This table gathers the minimum direct gap and effective electron mass of 13 crystals of four elements, all computed at the rSCAN level with VASP 6.6.1. The crystal structures used here had previously been relaxed with r2SCAN.

| crystal | structure | minimum direct gap (eV) | electron mass (mₑ) |
|---|---|---|---|
| Sr2TaBiO6 | Amm2 | 3.997 | 0.898 |
| Ca2TaBiO6 | Amm2 | 3.850 | 0.837 |
| ScGa2InO6 | R3 | 3.634 | 0.307 |
| Sr2ZrTiO6 | Pmm2 | 3.259 | 1.925 |
| TiSnPb2O6 | I4mm | 3.062 | 0.337 |
| Sr2HfTiO6 | Pmm2 | 3.062 | 1.354 |
| HfSnPb2O6 | P4/mmm | 2.985 | 0.298 |
| ZrSnPb2O6 | P4/mmm | 2.929 | 0.298 |
| SrCaTi2O6 | P4/mmm | 2.546 | 0.595 |
| K2TaSbO6 | P4/mmm | 2.035 | 0.254 |
| Mg2Zn3CdO6 | Cm | 1.680 | 0.254 |
| YZrNO2 | Pmma | 1.485 | 0.475 |
| Al2Ga2SbAs3 | Pm | 0.994 | 0.119 |

The largest minimum direct gap in the table belongs to Sr2TaBiO6 (3.997 eV), the smallest to Al2Ga2SbAs3 (0.994 eV). There is a general tendency for the effective electron mass to be larger where the minimum direct gap is larger.

The trend fails for HfSnPb2O6 against YZrNO2: HfSnPb2O6 leads in minimum direct gap (2.985 eV against 1.485 eV), but its effective electron mass is smaller (0.298 mₑ against 0.475 mₑ). Also at odds with the trend are ScGa2InO6 and SrCaTi2O6. The minimum direct gap of ScGa2InO6, 3.634 eV, is larger than that of SrCaTi2O6, 2.546 eV, whereas the effective electron mass of ScGa2InO6, 0.307 mₑ, is smaller than the 0.595 mₑ found for SrCaTi2O6.